Here we look at 8 crystals with the cubic perovskite structure that contain iodine. Their density and lattice parameter a were calculated in UPET 0.3.1 with PET-MAD-S 1.6, and the table below shows the results. The mean atomic mass is included for comparison. It follows from the formula rather than from any calculation.

| crystal | density (g/cm³) | a (Å) | mean atomic mass (u) |
|---|---|---|---|
| CsPbI3 | 4.681 | 6.3471 | 144 |
| RbPbI3 | 4.424 | 6.3225 | 135 |
| TlPbI3 | 5.359 | 6.2615 | 158 |
| CsSnI3 | 4.359 | 6.2221 | 126 |
| KSnI3 | 3.777 | 6.1864 | 108 |
| CsGeI3 | 4.641 | 5.9416 | 117 |
| RbGeI3 | 4.342 | 5.9067 | 108 |
| KGeI3 | 3.993 | 5.8942 | 98 |

As a rule, though not without exceptions, the crystals whose mean atomic mass is higher are also those whose density is higher. Contrary to this tendency, RbPbI3 has a higher mean atomic mass than CsGeI3 (135 u against 117 u), while its density is lower (4.424 g/cm³ against 4.641 g/cm³). Although the atoms of RbPbI3 are heavier, it is the less dense of the two, because they take up more room: 50.548 Å³ per atom against 41.951 Å³ for CsGeI3. Since density is the mean atomic mass divided by the volume per atom, this larger volume accounts for the result.